# The band gaps of crystals of space group R3m

The table below gives the band gaps of 10 crystals of space group R3m, calculated with PBE in SIESTA. Each structure had first been relaxed with LDA. Unlike the other values, the mean atomic mass is fixed by the formula and was not calculated.

| crystal | band gap (eV) | mean atomic mass (u) |
|---|---|---|
| ZnNiTe2 | 0.0 | 95 |
| TiTa3C3 | 0.0 | 90 |
| Ga2GeTe | 0.0 | 85 |
| BePbS2 | 0.1 | 70 |
| Hf2NbCr2N5 | 0.0 | 62 |
| Co2Ni2Cu | 0.0 | 60 |
| Al3BAs4 | 0.5 | 49 |
| InGaZnO4 | 1.5 | 45 |
| ScZnAlO4 | 3.6 | 29 |
| TiSi4C5 | 1.1 | 22 |

Of the crystals listed, 3 contain zinc. Their mean band gap is 1.7 eV, compared with 0.2 eV for the others. The band gaps and mean atomic masses broadly run in opposite directions: crystals with a larger band gap mostly show a lower mean atomic mass. BePbS2 is an exception: its band gap is larger than that of Co2Ni2Cu (0.1 eV against 0.0 eV), yet its mean atomic mass is higher (70 u against 60 u).